# Table of band gap and volume per atom across crystals of space group P6_3mc that contain selenium

The following table gives calculated band gap and volume per atom for 11 crystals of space group P6_3mc that contain selenium. The calculations used PBE and were carried out in VASP.

| crystal | band gap (eV) | volume per atom (Å³) |
|---|---|---|
| Cd3Te2Se | 0.27 | 34.10 |
| PbSe | 0.73 | 31.25 |
| CdHg2Se3 | 0.00 | 30.47 |
| MgCd2Se3 | 1.01 | 28.87 |
| Mg2CdSe3 | 1.54 | 27.88 |
| Cd4SeS3 | 0.95 | 27.02 |
| Zn2CdSe3 | 0.73 | 25.69 |
| CaPtSe2 | 0.00 | 22.56 |
| Be3Te2Se | 2.08 | 21.11 |
| ZnBe2Se3 | 2.39 | 19.43 |
| B2Se | 0.00 | 14.63 |

The volume per atom and the band gap of these crystals do not follow each other in any clear way. Expect band gaps from PBE to be smaller than measured values in most cases.